In the table below, 11 films that contain oxygen are listed together with their maximum atomic spin moment and band gap, which were calculated with HSE06 using the unnamed code. The crystal structures had been relaxed with r2SCAN before these calculations.

```
crystal         crystal structure    film  max. spin moment of an atom (μB)  band gap (eV)
TaCrO4(110)                I4_1md   9.3 Å                               2.4            3.6
Nb2Cu3O8(010)                 P-1   4.8 Å                               0.8            3.3
NbVO4(110)                 I4_1md   7.0 Å                               1.5            2.4
CrIn2TeO8(010)               Cmmm   6.9 Å                               1.8            2.1
NbNiO4(001)                  P2/c   5.0 Å                               0.9            2.1
Ba3IrO6(010)                 C2/m   6.0 Å                               1.3            2.0
Ba2FeBiO6(110)              Fm-3m   8.7 Å                               4.1            1.8
TiRuO4(010)                  Cmmm   6.6 Å                               1.0            1.1
Mg4NiO5(100)                 C2/m   8.6 Å                               1.7            0.3
VO2(101)                 P4_2/mnm  11.9 Å                               1.2            0.0
CrAg2O2(10-10)              P-3m1   7.6 Å                               2.6            0.0
```

Ba2FeBiO6(110) is found to have the largest maximum atomic spin moment in the table (4.1 μB), while Nb2Cu3O8(010) has the smallest (0.8 μB). Within this table, the maximum atomic spin moment gives no clear indication of the band gap. Averaged over the 3 crystals that contain niobium, the maximum atomic spin moment is 1.1 μB, and averaged over the others, 2.0 μB.